## Distance to the site's neighbours and change in volume per atom across point defects in crystals that contain cadmium

Let me start with what is in the table: 7 point defects in crystals that contain cadmium and their distance to the site's neighbours and change in volume per atom, each value from a GPAW calculation with MS2.

| crystal | crystal structure | defect | mean distance to neighbours (Å) | change in volume (%) |
|---|---|---|---|---|
| Cd4Te2SeS | Pmm2 | 25% Ag | 2.655 | -3.8 |
| Cd2AsCl | P3m1 | 25% Cu, −1.2% biaxial strain in the (0001) plane | 2.572 | -1.3 |
| Zn3Cd3SeS5 | P3m1 | Bi-doped, cell of 36 atoms | 2.771 | 1.9 |
| Zn4CdSe2S3 | R3m | Br-doped, cell of 30 atoms | 2.684 | 2.7 |
| CdTe | wurtzite | 25% Bi, −3% biaxial strain in the (0001) plane | 2.909 | 2.7 |
| CdO | zinc blende | 25% Y | 2.154 | 3.6 |
| Cd4SeS3 | P3m1 | 25% In | 2.598 | 4.0 |

Nothing in the table has a change in volume per atom above that of Cd4SeS3 with 25% In, 4.0 %, or below that of Cd4Te2SeS with 25% Ag, -3.8 %. Here the change in volume per atom doesn't say much about the distance to the site's neighbours, and the two don't line up in any clear way.